Table of zinc-doped crystals with substitution energy, maximum gap near the Fermi level, change in volume per atom and distance to the site's neighbours

The table lists substitution energy, maximum gap near the Fermi level, change in volume per atom and distance to the site's neighbours for 12 zinc-doped crystals. We compute all values with PBE in the unnamed code.

| crystal | crystal structure | defect | substitution energy (eV) | max. gap near the Fermi level (eV) | change in volume (%) | mean distance to neighbours (Å) |
|---|---|---|---|---|---|---|
| Al2InSb3 | Cm | Zn-doped, cell of 24 atoms | 0.517 | 0.47 | −0.48 | 2.68 |
| Al2In5AsP6 | Imm2 | Zn-doped, cell of 28 atoms | 1.330 | 0.73 | −0.09 | 2.43 |
| AlGa3As2P2 | Cm | Zn-doped, cell of 32 atoms | 1.159 | 0.98 | −0.20 | 2.41 |
| AlGa4In3P8 | Pm | Zn-doped, cell of 32 atoms | 0.916 | 1.04 | −0.24 | 2.40 |
| MgHgS2 | P-4m2 | Zn-doped, cell of 32 atoms | −1.295 | 1.20 | −1.80 | 2.38 |
| YAlInN3 | P3m1 | Zn-doped, cell of 54 atoms | 3.150 | 1.67 | 0.68 | 2.30 |
| Sr3LiSbO6 | R-3c | Zn-doped, cell of 44 atoms | 3.446 | 2.84 | 1.59 | 2.28 |
| YGa2N3 | P3m1 | Zn-doped, cell of 24 atoms | 2.177 | 1.02 | 0.50 | 2.10 |
| NaMnO2 | P2/c | Zn-doped, cell of 32 atoms | 1.546 | 0.22 | −0.21 | 2.02 |
| ScAlMgO4 | R3m | Zn-doped, cell of 28 atoms | 5.503 | 3.87 | 1.59 | 2.00 |
| AlGaCu2O4 | P-3m1 | Zn-doped, cell of 32 atoms | 0.534 | 0.71 | 1.12 | 1.97 |
| Ba2NaCu2AgO4 | P-1 | Zn-doped, cell of 30 atoms | 0.524 | 1.32 | 2.45 | 1.82 |

The change in volume per atom is largest for Zn-doped Ba2NaCu2AgO4 (2.45 %) and smallest for Zn-doped MgHgS2 (−1.80 %). The table shows the distance to the site's neighbours mostly running against the change in volume per atom: larger change in volume per atom, smaller distance to the site's neighbours. Zn-doped Al2In5AsP6 and Zn-doped MgHgS2 do not fit the tendency. With the larger change in volume per atom (−0.09 % against −1.80 %), Zn-doped Al2In5AsP6 still has the larger distance to the site's neighbours (2.43 Å against 2.38 Å). One more counterexample comes from Zn-doped YAlInN3 and Zn-doped NaMnO2. For change in volume per atom, we get 0.68 % for Zn-doped YAlInN3 and −0.21 % for Zn-doped NaMnO2. For distance to the site's neighbours, we get 2.30 Å for Zn-doped YAlInN3 and 2.02 Å for Zn-doped NaMnO2. So Zn-doped YAlInN3 has the larger change in volume per atom but the larger distance to the site's neighbours.